Calculated values of density and maximum zone-centre phonon frequency without LO shift across crystals that contain tantalum

What follows is a table of density and maximum zone-centre phonon frequency without LO shift for 21 crystals that contain tantalum, computed with UPET 0.3.1 at the PET-MAD-S 1.6 level.

```
crystal	density (g/cm³)	max. phonon at Γ, no LO shift (cm⁻¹)
TaW2 (Fmmm)	18.4	167
TaN (NiAs type)	15.2	673
Ta5Nb (Pmmm)	15.0	183
Hf2TaC3 (P-3m1)	13.3	630
Hf2TiTaN4 (I-4m2)	12.2	543
HfTaMo4 (Cmmm)	12.2	261
Ta4Nb3C7 (R-3m)	11.5	608
Ti2Ta3C5 (I4/mmm)	10.8	641
TaNbVC3 (Imm2)	9.5	630
Zr3Ta5Si8 (Pm)	9.2	470
Ti2Ta (P3m1)	8.8	267
Ta3Al5 (Pmmm)	8.8	364
TaMoSi2 (R-3m)	8.6	369
Ta2GeSn (P-6m2)	8.4	226
Ta2Nb5VN8 (P3m1)	8.1	678
TiTaSi2 (Cmmm)	7.8	389
Mg2TaN3 (C2/m)	7.2	753
TiTaAl3Ag (Amm2)	7.1	335
TiTaAl6 (P-6m2)	5.2	385
SrLi2Ta2S7 (I4/mmm)	4.7	403
TaVS5 (Cmmm)	2.9	545
```

Of all entries, TaW2 has the highest density, at 18.4 g/cm³, while TaVS5 has the lowest density, at 2.9 g/cm³. No clear trend connects the maximum zone-centre phonon frequency without LO shift with the density here.

Although the maximum zone-centre phonon frequency without LO shift of Hf2TiTaN4 is close to that of TaVS5, at 543 cm⁻¹ compared with 545 cm⁻¹, the two crystals have clearly different densities, 12.2 g/cm³ for Hf2TiTaN4 and 2.9 g/cm³ for TaVS5. Taken together, the 3 crystals in the table that contain vanadium reach a mean density of 6.8 g/cm³, while the others average 10.2 g/cm³.